### Results for carbon vacancies: defect formation energy and outward shift of the neighbours

Below are 19 carbon vacancies with their defect formation energy and outward shift of the neighbours. All values were calculated with PET-OMAD-S using UPET.

```
crystal     crystal structure                                                                            defect  defect formation energy (eV)  mean outward shift of neighbours (Å)
SiC                      Amm2  C vacancy (next to 2 C), +3% biaxial strain in the (001) plane, cell of 31 atoms                           2.2                                 0.232
NbVC2                    R-3m                                                       C vacancy, cell of 27 atoms                          −0.5                                 0.112
ZrTa2C3                  Pmmm                                         C vacancy (site 4 of 4), cell of 23 atoms                           0.7                                 0.090
TiTaNbC3                 Imm2                                         C vacancy (site 2 of 3), cell of 29 atoms                           0.6                                 0.089
MoSi4C5                   R3m                                         C vacancy (site 4 of 5), cell of 39 atoms                           2.9                                 0.086
Hf2Ti3NbC6               C2/m                         C vacancy (next to 2 Hf, 1 Nb and 3 Ti), cell of 23 atoms                           1.2                                 0.071
Ta4NbC5                  R-3m                                         C vacancy (site 1 of 3), cell of 39 atoms                           0.2                                 0.066
Ta3NbC4                P4/mmm                                        C vacancy (next to 6 Ta), cell of 31 atoms                           0.5                                 0.065
Ta7NbC8                  C2/m                                         C vacancy (site 3 of 4), cell of 31 atoms                           0.5                                 0.060
HfTaC2                   R-3m                                        C vacancy (next to 6 Hf), cell of 31 atoms                           1.8                                 0.054
Ta2NbC3                 P-3m1                                        C vacancy (next to 6 Ta), cell of 23 atoms                           0.5                                 0.049
TaNbC2                   Pmma                               C vacancy (next to 4 Nb and 2 Ta), cell of 31 atoms                           0.5                                 0.048
Nb2CN                    R-3m                                                       C vacancy, cell of 27 atoms                           0.8                                 0.006
TaNb2WC2                 P3m1                                C vacancy (next to 3 Nb and 3 W), cell of 23 atoms                           2.1                                 0.004
W2C                      Pbcn                                                       C vacancy, cell of 23 atoms                           0.6                                −0.057
NbSiC2                 P6_3mc                               C vacancy (next to 3 Nb and 1 Si), cell of 31 atoms                           0.8                                −0.091
Si5GeSnC5                P3m1                                         C vacancy (site 3 of 5), cell of 35 atoms                           2.7                                −0.099
Ge5C                     P3m1                                                       C vacancy, cell of 23 atoms                          −1.7                                −0.216
Si7C3                     R3m                                         C vacancy (site 3 of 3), cell of 29 atoms                          −0.9                                −0.247
```

There is no clear connection between the outward shift of the neighbours and the defect formation energy for these crystals. At 2.9 eV, the defect formation energy of the C vacancy in MoSi4C5 is the highest defect formation energy here. The lowest defect formation energy is that of the C vacancy in Ge5C, at −1.7 eV. The defect energies are for neutral defects, with atoms taken from or given to the pure elements.